**Crystals of space group P-43m that contain phosphorus: lattice parameter a and density**

Below are calculated values of lattice parameter a and density for 8 crystals of space group P-43m that contain phosphorus. The calculations used PBEsol+D3 in SIESTA. Mean atomic masses are taken from the formulas.

\begin{tabular}{lrrr}
\hline
crystal & a (Å) & density (g/cm³) & mean atomic mass (u) \\
\hline
In4As3P & 6.037 & 5.4 & 89.4 \\
In4AsP3 & 5.930 & 5.0 & 78.4 \\
Al4As3P & 5.630 & 3.4 & 45.5 \\
Ga4As3P & 5.605 & 5.0 & 66.8 \\
Al4AsP3 & 5.523 & 2.7 & 34.5 \\
Ga4AsP3 & 5.494 & 4.5 & 55.8 \\
Al3BP4 & 5.241 & 2.5 & 27.0 \\
AlB3P4 & 4.796 & 2.8 & 22.9 \\
\hline
\end{tabular}

The largest lattice parameter a here is 6.037 Å, for In4As3P. The smallest is 4.796 Å, for AlB3P4. In this table, the mean atomic mass tends to be higher where the lattice parameter a is larger.

Al4As3P and Ga4As3P do not fit the tendency. The lattice parameter a is 5.630 Å for Al4As3P and 5.605 Å for Ga4As3P. The mean atomic mass is 45.5 u for Al4As3P and 66.8 u for Ga4As3P, so the mean atomic mass of Al4As3P is lower. Al4As3P 5.630 Å, Ga4As3P 5.605 Å, In4As3P 6.037 Å: one element is replaced by the one below it in the same group. The lattice parameter a follows no single direction.